# Computed minimum direct gap, electronic permittivity, static permittivity and maximum zone-centre phonon frequency without LO shift for crystals of space group C2/m

Using the unnamed code, the minimum direct gap, electronic permittivity, static permittivity and maximum zone-centre phonon frequency without LO shift were calculated at the r2SCAN+D3(BJ)-ATM level for 7 crystals of space group C2/m, and the values are summarised in the following table.

| crystal | minimum direct gap (eV) | electronic relative permittivity | static relative permittivity | max. phonon at Γ, no LO shift (cm⁻¹) |
|---|---|---|---|---|
| Sc4AlN5 | 1.71 | 8.78 | 43.5 | 677.5 |
| Sc4InN5 | 1.67 | 8.64 | 41.3 | 615.3 |
| Nb2O5 | 3.36 | 4.74 | 21.9 | 830.5 |
| ZnCd2C3N6 | 2.87 | 4.28 | 12.8 | 2056.3 |
| BaC2 | 2.52 | 3.39 | 9.7 | 1905.0 |
| CaC2 | 3.09 | 3.69 | 8.6 | 1937.6 |
| AlCl3 | 5.94 | 2.95 | 5.4 | 449.1 |

Broadly speaking, the minimum direct gap and the static permittivity move in opposite directions: where the former is larger, the latter is usually lower. The comparison of Nb2O5 with BaC2 runs counter to this trend. Although Nb2O5 has the larger minimum direct gap of the two (3.36 eV against 2.52 eV), its static permittivity is higher (21.9 against 9.7). Values of the minimum direct gap range from 1.67 eV for Sc4InN5 to 5.94 eV for AlCl3. Crystals that contain nitrogen, of which there are 3, show a mean minimum direct gap of 2.08 eV, against 3.73 eV for the rest of the table.